### Ionisation energy and mean nearest-neighbour distance of films with (010) faces that contain nitrogen

Below are ionisation energy and mean nearest-neighbour distance of 11 films with (010) faces that contain nitrogen. All values were calculated with PBEsol in Quantum ESPRESSO.

| crystal | crystal structure | film | ionisation energy (eV) | mean nearest-neighbour distance (Å) |
|---|---|---|---|---|
| Y2Sc2AlPN4(010) | Imm2 | 4.5 Å | 2.769 | 2.11 |
| ScGaN2(010) | Pmc2_1 | 17.8 Å | 3.892 | 1.98 |
| Sc3In2N5(010) | Immm | 9.1 Å | 4.045 | 2.23 |
| ScInN2(010) | Pna2_1 | 3.5 Å | 4.544 | 2.00 |
| GaInN2(010) | Pmc2_1 | 5.8 Å | 5.265 | 1.95 |
| MgGeN2(010) | Pna2_1 | 6.6 Å | 5.474 | 1.86 |
| AlGa2N3(010) | Imm2 | 14.2 Å | 5.936 | 1.89 |
| Al3Ga2InN6(010) | Cm | 9.6 Å | 6.092 | 1.88 |
| Si2GeN4(010) | P2_1/m | 5.9 Å | 6.229 | 1.69 |
| Ti2N2O(010) | Cc | 7.7 Å | 6.332 | 1.87 |
| Si2N2O(010) | Cmc2_1 | 8.3 Å | 6.587 | 1.65 |

Of all crystals here, Sc3In2N5(010) has the largest mean nearest-neighbour distance and Si2N2O(010) the smallest. Crystals with a higher ionisation energy mostly have a smaller mean nearest-neighbour distance. Al3Ga2InN6(010) does not fit this trend. Its ionisation energy is higher than that of MgGeN2(010) (6.092 eV against 5.474 eV), yet its mean nearest-neighbour distance is larger (1.88 Å against 1.86 Å).